Each row is one of 9 crystals of space group P2/m, and the columns give the density of states near the Fermi level and longitudinal speed of sound. The numbers are calculated, using r2SCAN as implemented in the unnamed plane-wave code.

| crystal | DOS within 0.2 eV of the Fermi level (states/eV per atom) | longitudinal speed of sound (km/s) |
|---|---|---|
| ZrVMo2 | 1.1 | 5.40 |
| TiNbMo2 | 1.1 | 5.73 |
| HfVMo2 | 1.1 | 4.99 |
| TiMo3 | 0.8 | 6.20 |
| TaNbMo2 | 0.7 | 5.34 |
| WMo3 | 0.5 | 6.11 |
| NbMo3 | 0.5 | 6.31 |
| NbWMo2 | 0.4 | 5.85 |
| Al5Co | 0.3 | 7.53 |

Take ZrVMo2 and TaNbMo2, with longitudinal speed of sound values of 5.40 km/s and 5.34 km/s. Those are nearly the same, but the density of states near the Fermi level comes out as 1.1 states/eV per atom for ZrVMo2 and 0.7 states/eV per atom for TaNbMo2. In general, a higher longitudinal speed of sound comes with a lower density of states near the Fermi level in this table, with some exceptions. TiNbMo2 and TaNbMo2 go against the trend. TiNbMo2 has the higher longitudinal speed of sound of the two (5.73 km/s versus 5.34 km/s), but its density of states near the Fermi level of 1.1 states/eV per atom is higher than the 0.7 states/eV per atom we get for TaNbMo2.